**Defect formation energy and maximum gap near the Fermi level for point defects in crystals that contain potassium**

This table collects calculated defect formation energy and maximum gap near the Fermi level for 9 point defects in crystals that contain potassium, obtained with PBE as implemented in VASP 6.6.1.

```
crystal  crystal structure                                            defect  defect formation energy (eV)  max. gap near the Fermi level (eV)
RbKH2                 R-3m                K-on-Rb antisite, cell of 28 atoms                        -0.073                               3.151
KNaH2S2                 Pm                  K interstitial, cell of 37 atoms                         0.716                               2.941
KBrO3                  R3m                 Br interstitial, cell of 46 atoms                         1.644                               2.855
KSbP2S7                 C2  Sb-on-S antisite (site 1 of 4), cell of 33 atoms                         1.708                               1.450
K2BaSi4               Ima2       Ba vacancy (16-fold site), cell of 27 atoms                         2.582                               0.804
KBiS2                 R-3m                Bi-on-K antisite, cell of 28 atoms                         3.048                               1.393
K3BrCl2              P-6m2        K vacancy (next to 6 Cl), cell of 23 atoms                         4.616                               4.718
KH3F4                 R-3c         F vacancy (next to 1 H), cell of 31 atoms                         5.829                               4.519
K3CO3F                R-3c                       F vacancy, cell of 31 atoms                         6.388                               2.649
```

The maximum gap near the Fermi level and the defect formation energy show no clear relation in this table. Only neutral defects are considered. The energies take the pure elements as the source and sink of exchanged atoms.